**Computed lattice parameter a and isotopically pure lattice thermal conductivity at 300 K for a set of crystals with the antifluorite structure**

The table below lists the lattice parameter a and isotopically pure lattice thermal conductivity at 300 K of 10 crystals with the antifluorite structure, all calculated with PET-OMat-S in UPET.

| crystal | a (Å) | lattice thermal conductivity at 300 K, single isotopes (W/(m K)) |
|---|---|---|
| Rb2S | 7.84 | 2 |
| Na2Te | 7.34 | 3 |
| K2S | 7.47 | 3 |
| Na2Se | 6.86 | 3 |
| Na2S | 6.57 | 5 |
| Na2O | 5.59 | 7 |
| Li2Te | 6.51 | 7 |
| Li2Se | 6.00 | 9 |
| Li2S | 5.70 | 12 |
| Be2C | 4.33 | 109 |

Be2C stands out with the highest isotopically pure lattice thermal conductivity at 300 K in the table (109 W/(m K)), while the lowest isotopically pure lattice thermal conductivity at 300 K belongs to Rb2S (2 W/(m K)). If you sort the table by lattice parameter a, you will find that a larger lattice parameter a generally means a lower isotopically pure lattice thermal conductivity at 300 K.

Li2Se and Na2O are an example that does not fit. Although the lattice parameter a of Li2Se is larger (6.00 Å, versus 5.59 Å for Na2O), its isotopically pure lattice thermal conductivity at 300 K is higher (9 W/(m K), versus 7 W/(m K)). The series Li2S 12 W/(m K), Na2S 5 W/(m K), K2S 3 W/(m K), Rb2S 2 W/(m K) shows a group trend: as the element that changes moves down its group, the isotopically pure lattice thermal conductivity at 300 K drops step by step.